Calculated mean nearest-neighbour distance, formation energy and density for crystals that contain hydrogen

The table lists the mean nearest-neighbour distance, formation energy and density of 14 crystals that contain hydrogen, calculated with MACE-MPA-0 in MACE. The column for mean atomic mass follows from the formula of each crystal and does not depend on the calculations.

| crystal | structure | mean nearest-neighbour distance (Å) | formation energy (eV/atom) | mean atomic mass (u) | density (g/cm³) |
|---|---|---|---|---|---|
| LaY7H8O8 | P4mm | 2.2866 | -2.384 | 37 | 4.81 |
| LaHO | P4/nmm | 2.4392 | -2.369 | 52 | 5.62 |
| LaYH2O2 | P4/nmm | 2.3281 | -2.356 | 44 | 5.17 |
| TaHO3 | R-3c | 1.5920 | -2.207 | 46 | 8.29 |
| Ba2H3NO6 | P-62m | 1.3814 | -1.710 | 32 | 3.88 |
| K2SnH6O6 | R-3 | 1.3086 | -1.504 | 20 | 2.92 |
| Ca2AsH | P4/mmm | 2.5486 | -0.927 | 39 | 2.96 |
| CeLu2H9 | P-3m1 | 2.1532 | -0.612 | 42 | 8.26 |
| TiH2 | fluorite | 1.9045 | -0.574 | 17 | 3.89 |
| CaNiH3 | cubic perovskite | 1.9169 | -0.535 | 20 | 3.81 |
| BaNaPdH3 | P6_3/mmc | 2.0559 | -0.449 | 45 | 4.56 |
| Zr2VCoH6 | Amm2 | 1.7946 | -0.404 | 30 | 5.94 |
| KMgScH6 | P-6m2 | 2.1168 | -0.204 | 13 | 2.06 |
| MgFeSn2H6 | Amm2 | 1.6557 | 0.212 | 32 | 4.27 |

The density ranges from 2.06 g/cm³ for KMgScH6 to 8.29 g/cm³ for TaHO3. Crystals with a higher density mostly have a higher mean atomic mass as well. The tendency does not hold for Zr2VCoH6 and Ca2AsH. Although the density of Zr2VCoH6 is higher (5.94 g/cm³ against 2.96 g/cm³), its mean atomic mass is lower (30 u against 39 u). Density is the mean atomic mass divided by the volume per atom. For Ca2AsH the volume per atom is 21.9 Å³, against 8.3 Å³ for Zr2VCoH6, and this outweighs the heavier atoms of Ca2AsH, which is therefore the less dense crystal. The comparison of CeLu2H9 and LaHO gives one more exception. For CeLu2H9, the density is 8.26 g/cm³ and the mean atomic mass is 42 u, while for LaHO they are 5.62 g/cm³ and 52 u, so here the higher density comes with a mean atomic mass that is lower. The lower density of LaHO compared with CeLu2H9 comes from the space its atoms occupy. Each atom takes up 15.4 Å³ on average, against 8.4 Å³, which more than makes up for the higher atomic mass. K2SnH6O6 and Ca2AsH have nearly the same density (2.92 g/cm³ and 2.96 g/cm³) but clearly different mean atomic masses (20 u and 39 u).